Calculations with PBE, performed in GPAW 26.7.0, yield the formation energy, c-axis Drude plasma energy and c-axis product of resistivity and mean free path of the 7 crystals of space group I4/mmm listed below. Mean atomic masses are included for reference. They are fixed by the formula and are not calculated quantities.

```
crystal,formation energy (eV/atom),mean atomic mass (u),c-axis Drude plasma energy (eV),c-axis product of resistivity and mean free path (×10⁻¹⁶ Ω m²)
NbMo2,-0.11,94.94,6.71,9.252
LaC2,-0.25,54.31,6.40,9.780
LaAl4,-0.36,49.37,5.48,10.381
YC2,1.51,37.64,2.48,38.056
Al3Cu,-0.05,36.12,9.96,6.898
Al3Ni,-0.22,34.91,7.03,7.638
Sc2BC2,-0.64,24.95,5.18,10.274
```

The c-axis product of resistivity and mean free path and the c-axis Drude plasma energy tend to move in opposite directions across the table. A counterexample is provided by LaAl4 and Sc2BC2. The c-axis product of resistivity and mean free path is 10.381 ×10⁻¹⁶ Ω m² for LaAl4 and 10.274 ×10⁻¹⁶ Ω m² for Sc2BC2, so that of LaAl4 is larger. The c-axis Drude plasma energy is 5.48 eV for LaAl4 and 5.18 eV for Sc2BC2, so that of LaAl4 is higher.